## Crystals of space group R3m: c-axis Drude plasma energy and basal-plane product of resistivity and mean free path

For 12 crystals of space group R3m, we calculated the c-axis Drude plasma energy and basal-plane product of resistivity and mean free path with PBEsol, using the unnamed code. The results are collected in the table below.

```
crystal  c-axis Drude plasma energy (eV)  basal-plane product of resistivity and mean free path (×10⁻¹⁶ Ω m²)
ZrTiN2                             4.073                                                                13.05
WSiC2                              2.923                                                                13.22
ZrNbC                              4.866                                                                12.33
TiWC                               3.407                                                                13.46
ZrTiC                              2.872                                                                12.81
ZrTaCN                             5.598                                                                 8.04
HfWMoC2                            4.999                                                                 9.14
Hf2CO                              4.014                                                                18.59
HfMoC                              4.023                                                                12.63
TiTaCN                             5.415                                                                 7.01
MoGeC2                             2.024                                                                15.18
NbVCN                              3.979                                                                 7.79
```

As a rule, the basal-plane product of resistivity and mean free path tends to be smaller where the c-axis Drude plasma energy is higher. Compare Hf2CO and ZrTiC: Hf2CO has a higher c-axis Drude plasma energy, 4.014 eV against 2.872 eV, and still its basal-plane product of resistivity and mean free path of 18.59 ×10⁻¹⁶ Ω m² is larger than the 12.81 ×10⁻¹⁶ Ω m² of ZrTiC. Comparing ZrTiN2 with NbVCN gives another case of this kind. The c-axis Drude plasma energy is higher for ZrTiN2, 4.073 eV against 3.979 eV for NbVCN, but the basal-plane product of resistivity and mean free path of ZrTiN2, at 13.05 ×10⁻¹⁶ Ω m², is larger than the 7.79 ×10⁻¹⁶ Ω m² found for NbVCN. Although the c-axis Drude plasma energy of Hf2CO (4.014 eV) is close to that of NbVCN (3.979 eV), their basal-plane product of resistivity and mean free path differs clearly, 18.59 ×10⁻¹⁶ Ω m² for Hf2CO and 7.79 ×10⁻¹⁶ Ω m² for NbVCN.